The table lists the substitution energy and change in volume per atom of 7 point defects in crystals that contain chromium, all calculated with PBE in the unnamed plane-wave code.

```
crystal   crystal structure                                                             defect  substitution energy (eV)  change in volume (%)
CrSb2                  Pnnm                                         Si-doped, cell of 24 atoms                      0.63                  -2.7
NbCr2           cubic Laves                                         Mn-doped, cell of 24 atoms                     -0.15                  -0.4
TaCrMoC3               P3m1  B-doped, +1% biaxial strain in the (0001) plane, cell of 24 atoms                     -0.38                  -0.1
LiCrO2                 C2/m                                          N-doped, cell of 32 atoms                      3.46                  -0.1
CrAl10W                P312                                         Ga-doped, cell of 36 atoms                      0.41                   0.1
TaV4Cr                F-43m                                         Zr-doped, cell of 24 atoms                      0.64                   1.2
NbCrN                P4/nmm                                         Ti-doped, cell of 24 atoms                     -0.48                   1.3
```

The change in volume per atom and the substitution energy show no clear relation in this table.

The defects are neutral, and their energies are for atoms exchanged with the pure elements.